VASP was used to calculate formation energy and mean nearest-neighbour distance at the r2SCAN level for 8 crystals that contain aluminium, and the table reports the values obtained.

| crystal | formation energy (eV/atom) | mean nearest-neighbour distance (Å) |
|---|---|---|
| AlRh (NiAs type) | -0.78 | 2.5619 |
| Al7NiPt2Ru4 (P4mm) | -0.86 | 2.5523 |
| Al3NiPtRu (C2/m) | -0.86 | 2.5494 |
| Al3Ni2Cu3Pd4 (P3m1) | -0.43 | 2.4791 |
| Al2GaAs3 (Cm) | -0.57 | 2.4554 |
| Al8CoNi4Pt (P2/m) | -0.68 | 2.4166 |
| Al2In5Sb2N5 (R3m) | -0.16 | 2.1382 |
| Al5BO (C2) | -0.45 | 1.9658 |

For the subset of 3 crystals that contain platinum, the average formation energy is -0.80 eV/atom. The complementary subset averages -0.48 eV/atom. In general, where the mean nearest-neighbour distance is larger, the formation energy is lower. Al3Ni2Cu3Pd4 and Al8CoNi4Pt deviate from this tendency. Al3Ni2Cu3Pd4 has the larger mean nearest-neighbour distance of the two (2.4791 Å against 2.4166 Å), yet its formation energy is higher than that of Al8CoNi4Pt (-0.43 eV/atom against -0.68 eV/atom).